We calculated the mean nearest-neighbour distance, minimum direct gap and density for 11 crystals that contain tellurium, using LDA in GPAW, and collected the results in the table that follows. The volumes from LDA are usually a little smaller than measured ones, and the densities correspondingly a little too high.

```
crystal           mean nearest-neighbour distance (Å)  minimum direct gap (eV)  density (g/cm³)
WTeSe (P-6m2)                                    2.60                    0.793             10.0
Mo2TeSeS2 (P3m1)                                 2.48                    0.593              6.7
Be4Te3Se (P-4m2)                                 2.34                    1.696              5.1
MgPbTeSe (P3m1)                                  2.73                    1.204              5.5
In2HgTe4 (I-4)                                   2.78                    0.468              6.8
Al2CdTe4 (I-4)                                   2.63                    1.726              5.3
Mg3Te2Se (Imm2)                                  2.62                    2.143              3.8
BaCuTeF (P4/nmm)                                 2.61                    0.772              6.8
Zn2TeSe (R3m)                                    2.45                    0.527              5.8
MgHg2Te3 (I-4m2)                                 2.77                    0.191              6.8
ZnCdHgTe3 (Imm2)                                 2.69                    0.273              6.9
```

If you run down the column, Mg3Te2Se has the largest minimum direct gap at 2.143 eV, and MgHg2Te3 has the smallest at 0.191 eV. Looking across the table, a higher density tends to come with a smaller minimum direct gap. An exception is WTeSe: its density is higher than that of In2HgTe4 (10.0 g/cm³ against 6.8 g/cm³), yet its minimum direct gap is larger (0.793 eV against 0.468 eV). The 3 crystals that contain mercury have a mean minimum direct gap of 0.311 eV, while the others average 1.182 eV.